Crystals with the rock-salt structure: calculated lattice parameter a and formation energy

For 12 crystals with the rock-salt structure, the lattice parameter a and formation energy were computed with LAK. The program used was VASP. The table summarises the results.

| crystal | a (Å) | formation energy (eV/atom) |
|---|---|---|
| GaN | 4.25 | -0.171 |
| AlP | 5.04 | -0.260 |
| PtSb | 5.60 | -0.297 |
| CaTe | 6.44 | -1.742 |
| YP | 5.73 | -1.813 |
| YSe | 5.83 | -1.836 |
| ScN | 4.53 | -2.111 |
| YS | 5.58 | -2.182 |
| RbCl | 6.56 | -2.302 |
| SrSe | 6.32 | -2.307 |
| SrO | 5.21 | -3.026 |
| LiF | 3.99 | -3.261 |

The formation energy does not follow the lattice parameter a in any clear way here. Although PtSb and YS have almost equal lattice parameter a, 5.60 Å and 5.58 Å, their values of formation energy are clearly different, -0.297 eV/atom and -2.182 eV/atom. Among these crystals, the lattice parameter a is largest for RbCl and smallest for LiF, with values of 6.56 Å and 3.99 Å respectively.